Films with (11-20) faces that contain oxygen and their surface energy, minimum direct gap and electron affinity

For 15 films with (11-20) faces that contain oxygen, the table gives the surface energy, minimum direct gap and electron affinity. The calculations used PBEsol as implemented in the unnamed plane-wave code.

| crystal | crystal structure | film | surface energy (J/m²) | minimum direct gap (eV) | electron affinity (eV) |
|---|---|---|---|---|---|
| Li2NbBiO6(11-20) | R-3 | 10.4 Å | 1.0 | 1.1 | 6.1 |
| SrBiSbO6(11-20) | P312 | 10.9 Å | 1.1 | 1.2 | 5.9 |
| InCuO2(11-20) | R-3m | 5.0 Å | 1.0 | 0.4 | 4.3 |
| MgGaInO4(11-20) | R3m | 5.0 Å | 1.3 | 1.6 | 4.2 |
| MgZn3O4(11-20) | R3m | 6.4 Å | 1.1 | 1.7 | 4.1 |
| Al3GaO6(11-20) | R-3 | 4.9 Å | 1.5 | 3.4 | 4.0 |
| Mg2ZnCdO4(11-20) | P3m1 | 5.0 Å | 1.1 | 1.8 | 3.8 |
| MgHfIn2O6(11-20) | P-3m1 | 5.2 Å | 1.0 | 1.8 | 3.8 |
| ScZnGaO4(11-20) | R3m | 8.2 Å | 1.1 | 2.6 | 3.4 |
| Mg2ZnO3(11-20) | P-3m1 | 9.0 Å | 2.0 | 1.5 | 3.3 |
| MgTiO3(11-20) | R3c | 5.1 Å | 1.3 | 3.4 | 3.3 |
| YAlO3(11-20) | R-3c | 5.3 Å | 1.3 | 4.1 | 2.3 |
| MgO(11-20) | P6_3/mmc | 10.5 Å | 1.2 | 3.1 | 2.2 |
| KBrO3(11-20) | R3m | 5.9 Å | 0.2 | 4.5 | 2.1 |
| La3YO6(11-20) | P3m1 | 7.7 Å | 1.1 | 2.9 | 1.2 |

Crystals with a larger minimum direct gap mostly have a smaller electron affinity. Compare Al3GaO6(11-20) and Mg2ZnO3(11-20). The minimum direct gap is 3.4 eV for Al3GaO6(11-20) and 1.5 eV for Mg2ZnO3(11-20). The electron affinity of Al3GaO6(11-20), 4.0 eV, is nevertheless larger than that of Mg2ZnO3(11-20), 3.3 eV. Of all entries, Li2NbBiO6(11-20) has the largest electron affinity (6.1 eV). La3YO6(11-20) has the smallest (1.2 eV).